**Calculated density of states near the Fermi level and maximum atomic spin moment of point defects in crystals that contain vanadium**

The following table holds calculated density of states near the Fermi level and maximum atomic spin moment for 8 point defects in crystals that contain vanadium. The calculations used LDA and were run in CP2K 2026.2. The crystal structures had been relaxed beforehand with PBE.

| crystal | crystal structure | defect | DOS within 0.4 eV of the Fermi level (states/eV per atom) | max. spin moment of an atom (μB) |
|---|---|---|---|---|
| V2Si3C5 | P3m1 | Sb-doped, cell of 40 atoms | 0.41 | 0.00 |
| TiVO4 | Cmmm | Ti vacancy, +1% biaxial strain in the (001) plane, cell of 23 atoms | 0.07 | 0.00 |
| VSi3C4 | P3m1 | N-doped, cell of 32 atoms | 0.27 | 0.00 |
| ScV2BrN2 | P-6m2 | Se-doped, cell of 24 atoms | 0.73 | 0.00 |
| VSiC2 | P3m1 | Al-doped, cell of 36 atoms | 0.54 | 0.54 |
| V2MnFe | P4/mmm | 25% Cr | 0.79 | 0.55 |
| VNiSi | P-62m | 16.7% Sb | 1.00 | 0.69 |
| V4GeS8 | F-43m | S vacancy (4-fold site), cell of 25 atoms | 0.57 | 1.07 |

In most cases, where the maximum atomic spin moment is larger, the density of states near the Fermi level is higher too. Compare Al-doped VSiC2 and Se-doped ScV2BrN2: the first has the larger maximum atomic spin moment, 0.54 μB against 0.00 μB, but its density of states near the Fermi level is lower, 0.54 states/eV per atom against 0.73 states/eV per atom. The highest density of states near the Fermi level in the table belongs to VNiSi with 16.7% Sb, the lowest density of states near the Fermi level to the Ti vacancy in TiVO4.